For 6 crystals of two elements, I calculated the isotopically pure lattice thermal conductivity at 300 K, shear modulus, Debye temperature and electronic permittivity with r2SCAN as implemented in the unnamed plane-wave code. The results are collected in the following table.

| crystal | lattice thermal conductivity at 300 K, single isotopes (W/(m K)) | shear modulus (GPa) | elastic Debye temperature (K) | electronic relative permittivity |
|---|---|---|---|---|
| CdS (wurtzite) | 15.52 | 17 | 215.86 | 5.400 |
| GaN (zinc blende) | 311.32 | 113 | 631.74 | 5.504 |
| HfO2 (Pca2_1) | 11.30 | 119 | 500.28 | 4.700 |
| Si3N4 (P6_3/m) | 207.08 | 131 | 973.73 | 4.005 |
| AlN (wurtzite) | 333.21 | 133 | 963.44 | 4.201 |
| GeO2 (Pbcn) | 29.68 | 149 | 766.61 | 4.106 |

Crystals with a higher electronic permittivity tend to have a lower Debye temperature, although the trend is not without exceptions. This does not hold for GaN and CdS. Although the electronic permittivity of GaN is higher (5.504 compared with 5.400), its Debye temperature of 631.74 K is higher than the 215.86 K of CdS. GaN has the highest electronic permittivity in the table, at 5.504, while the lowest electronic permittivity, 4.005, belongs to Si3N4.